### Table of electron mean free path at 300 K, mean nearest-neighbour distance and phonon-limited resistivity at 300 K: crystals that contain molybdenum

The table gives electron mean free path at 300 K, mean nearest-neighbour distance and phonon-limited resistivity at 300 K for 11 crystals that contain molybdenum, calculated with r2SCAN in the unnamed plane-wave code.

\begin{tabular}{lrrr}
\hline
crystal & electron mean free path at 300 K (nm) & mean nearest-neighbour distance (Å) & resistivity from phonons at 300 K (μΩ cm) \\
\hline
Mo2C (Pnnm) & 3.7 & 2.10 & 21.87 \\
W2MoSi6 (Fmmm) & 45.6 & 2.59 & 12.20 \\
TaMo7 (P4/mmm) & 15.8 & 2.74 & 6.95 \\
Co2WMo (Cmmm) & 12.2 & 2.62 & 6.95 \\
W5Mo3 (P4/mmm) & 16.2 & 2.74 & 5.81 \\
TaMo5 (P4/mmm) & 16.0 & 2.74 & 5.61 \\
WMo2 (P-3m1) & 14.5 & 2.73 & 5.54 \\
TaW2Mo (Heusler) & 19.3 & 2.76 & 5.16 \\
TaMo2 (CdI2 type) & 17.8 & 2.75 & 4.83 \\
NbMo3 (Immm) & 18.1 & 2.74 & 4.74 \\
NbMo (CsCl type) & 15.4 & 2.79 & 4.45 \\
\hline
\end{tabular}

Crystals with a higher phonon-limited resistivity at 300 K mostly have a smaller mean nearest-neighbour distance. The tendency fails for TaMo7 and WMo2: phonon-limited resistivity at 300 K 6.95 μΩ cm against 5.54 μΩ cm, mean nearest-neighbour distance 2.74 Å against 2.73 Å. The crystal with the higher phonon-limited resistivity at 300 K, TaMo7, has the larger mean nearest-neighbour distance. At the ends of the mean nearest-neighbour distance range stand Mo2C, with 2.10 Å, and NbMo, with 2.79 Å.